**Computed shear modulus and maximum zone-centre phonon frequency without LO shift of crystals of four elements**

Each of the 13 crystals of four elements in the table has been treated with PET-OMAD-S in UPET 0.3.1, and the shear modulus and maximum zone-centre phonon frequency without LO shift given there are the results of these calculations.

```
crystal	shear modulus (GPa)	max. phonon at Γ, no LO shift (cm⁻¹)
HfPd2PtGe2 (P2/m)	30	222.2
ZrTiPd2Si4 (Pm)	37	437.1
TiTaNbN3 (P3m1)	130	601.4
Sn2Pb6TeSe7 (Pm)	22	137.7
V2GaBiO8 (P-1)	41	878.0
YScIn2N4 (C2/m)	90	574.7
MgZn3Te2S2 (P3m1)	23	342.9
Ga2InBiP2 (P3m1)	25	344.2
SrTiGa2Pt2 (Imm2)	36	235.4
Zn2HgTeSe2 (P3m1)	20	222.0
SrZnPdSi2 (I-4m2)	51	362.6
HfNbWC3 (P3m1)	160	675.1
CaMgC2O6 (R-3)	45	1425.7
```

Where the shear modulus is higher, the maximum zone-centre phonon frequency without LO shift is usually higher too. The tendency is not without exceptions. Thus TiTaNbN3 has a higher shear modulus than CaMgC2O6 (130 GPa against 45 GPa), yet its maximum zone-centre phonon frequency without LO shift is lower: 601.4 cm⁻¹ compared with 1425.7 cm⁻¹.

It should be kept in mind that calculations like these cannot tell whether all of the crystals can be made. Several exist only on paper.